### Crystals of space group Cmc2_1 that contain selenium and their lattice parameter c, minimum direct gap, volume per atom and density

The calculations cover 9 crystals of space group Cmc2_1 that contain selenium. They were run with PBEsol in the unnamed plane-wave code. The table collects the resulting lattice parameter c, minimum direct gap, volume per atom and density.

\begin{tabular}{lrrrr}
\hline
crystal & c (Å) & minimum direct gap (eV) & volume per atom (Å³) & density (g/cm³) \\
\hline
Mg2ZnSe2S & 6.531 & 2.4 & 23.619 & 3.562 \\
Mg2CdSeS2 & 6.646 & 2.3 & 24.324 & 3.460 \\
MgZn2Se2S & 6.537 & 2.0 & 22.459 & 4.252 \\
Zn2CdSeS2 & 6.427 & 1.4 & 21.854 & 4.892 \\
MgCd2Se2S & 6.842 & 1.4 & 26.184 & 4.641 \\
MgCd2Se3 & 6.951 & 1.2 & 27.455 & 4.900 \\
MgPb2Se2S & 6.080 & 1.0 & 26.393 & 6.593 \\
Ag2SiSe3 & 6.646 & 0.7 & 23.912 & 5.564 \\
Cd3TeSe2 & 7.184 & 0.6 & 30.016 & 5.742 \\
\hline
\end{tabular}

Look at the density and the minimum direct gap side by side. Where the density is higher, the minimum direct gap is mostly smaller. Compare Mg2ZnSe2S with Mg2CdSeS2. The density of Mg2ZnSe2S is higher, 3.562 g/cm³ against 3.460 g/cm³. But the minimum direct gap of Mg2ZnSe2S is larger, 2.4 eV against 2.3 eV.

The range of the minimum direct gap runs from 0.6 eV for Cd3TeSe2 to 2.4 eV for Mg2ZnSe2S. Split the table into two groups. The 6 crystals that contain sulfur average 1.8 eV in minimum direct gap. The rest average 0.8 eV.